### Crystals that contain selenium: Poisson's ratio, maximum zone-centre phonon frequency without LO shift, transverse speed of sound and effective hole mass

Below are PBEsol results for 8 crystals that contain selenium. The calculations were run in GPAW 26.7.0 and give the Poisson's ratio, maximum zone-centre phonon frequency without LO shift, transverse speed of sound and effective hole mass of each crystal.

| crystal | Poisson's ratio | max. phonon at Γ, no LO shift (cm⁻¹) | transverse speed of sound (km/s) | hole mass (mₑ) |
|---|---|---|---|---|
| HfSnSe2S2 (C2) | 0.2627 | 358 | 1.195 | 0.79 |
| GaInSeS (Pmn2_1) | 0.2306 | 316 | 2.094 | 0.40 |
| Sr3SeO2 (P-3m1) | 0.2501 | 383 | 2.893 | 0.59 |
| Ba3GeSe4 (P4/mmm) | 0.2709 | 192 | 2.121 | 0.51 |
| FeSe2 (Pnnm) | 0.2031 | 328 | 3.724 | 0.67 |
| Na3AsSe4 (I-43m) | 0.3507 | 280 | 1.385 | 0.73 |
| Cd2TeSe (P-4m2) | 0.3569 | 169 | 1.601 | 0.12 |
| K2GaInSe4 (I-42m) | 0.2525 | 255 | 1.800 | 0.77 |

The Poisson's ratio of Cd2TeSe is the highest in this set, at 0.3569. At the other end, FeSe2 has a Poisson's ratio of 0.2031. The Poisson's ratio generally decreases with increasing transverse speed of sound. This holds for most, though not necessarily all, of the crystals. Compare Ba3GeSe4 with K2GaInSe4. The transverse speed of sound is 2.121 km/s for Ba3GeSe4 and 1.800 km/s for K2GaInSe4. The Poisson's ratio, however, is 0.2709 for Ba3GeSe4 and 0.2525 for K2GaInSe4, so that of Ba3GeSe4 is higher.